The table below lists the electron affinity and band gap of 6 sheets that contain indium, calculated with r2SCAN+D3(BJ) in VASP. The crystal structures had been relaxed with PBE+D3(BJ) before these calculations.

| crystal | form | electron affinity (eV) | band gap (eV) |
|---|---|---|---|
| InBiSe3 | single layer | 5.1 | 0.86 |
| In2S3 | 3 layers | 6.0 | 0.99 |
| InS | 2 layers | 4.5 | 1.84 |
| GaInS2 | 4 layers | 4.3 | 1.69 |
| In2TeSe | 2 layers | 4.5 | 1.19 |
| InTe | single layer | 3.7 | 1.99 |

In2S3 came out with the largest electron affinity, 6.0 eV, while InTe had the smallest electron affinity, 3.7 eV. As a tendency, a larger electron affinity went with a smaller band gap in this table. In2S3 and InBiSe3 went against the tendency. The electron affinity was larger for In2S3 (6.0 eV) than for InBiSe3 (5.1 eV), while the band gap of In2S3 (0.99 eV) was larger than that of InBiSe3 (0.86 eV).